## Longitudinal speed of sound, elastic constant C33 and volume per atom: results for crystals that contain palladium

Calculations with SevenNet-0 in SevenNet gave longitudinal speed of sound, elastic constant C33 and volume per atom for 9 crystals that contain palladium, as tabulated below.

```
crystal	longitudinal speed of sound (km/s)	C33 (GPa)	volume per atom (Å³)
CoNiPd2 (P-6m2)	4.67	287.79	13.544
PdRuSn8 (I-4c2)	2.98	63.90	24.148
Co6PdPtSi8 (R3)	6.02	284.07	11.844
MnCo9PdPt (P3m1)	4.76	263.59	11.680
In2Pd3Ge (R-3m)	3.83	205.44	17.776
FeCo3Ni3Pd (P-4m2)	5.48	247.95	11.438
FePd (WC type)	4.40	391.10	14.045
MnFeNiPd (P4mm)	4.21	115.58	13.040
Zr3Ni2PdSi3 (P3m1)	5.20	138.01	17.756
```

In most pairs of crystals, the one with the larger volume per atom has the lower longitudinal speed of sound. Zr3Ni2PdSi3 and MnFeNiPd run against this tendency. Zr3Ni2PdSi3 has the larger volume per atom, 17.756 Å³ against 13.040 Å³, yet its longitudinal speed of sound is higher: 5.20 km/s against 4.21 km/s. The highest longitudinal speed of sound in the table belongs to Co6PdPtSi8 at 6.02 km/s, the lowest to PdRuSn8 at 2.98 km/s.